A worked example: density, bulk modulus and Young's modulus in crystals of space group Pm that contain tin

Here we look at 9 crystals of space group Pm that contain tin. For each one, the density, bulk modulus and Young's modulus were computed with PET-OMat-S, using UPET, and the results are collected in the table.

```
crystal        density (g/cm³)  bulk modulus (GPa)  Young's modulus (GPa)
Si3Sn5C4                 5.336               85.72                 129.46
Cu5Au3Sn8                9.152               73.39                  69.09
Pd4Ge2SnPb               9.932              102.69                  90.64
Co3Mo3Si2GeSn            8.006              174.84                 124.19
HfSn2N4                  6.733               90.70                 102.63
Nb3Co3Si2GeSn            7.407              153.64                 144.21
Cu3Au3Sn2               12.182               90.03                  39.83
SiGeSn4N8                5.370              128.15                 107.34
CoCuAg4Sn2               9.326               81.76                  53.22
```

Sort the rows by density and the Young's modulus mostly drops as you go, so a higher density usually means a lower Young's modulus. The trend breaks for Co3Mo3Si2GeSn and HfSn2N4: Co3Mo3Si2GeSn has a higher density (8.006 g/cm³, against 6.733 g/cm³ for HfSn2N4), but the Young's modulus of Co3Mo3Si2GeSn is higher, at 124.19 GPa against 102.63 GPa.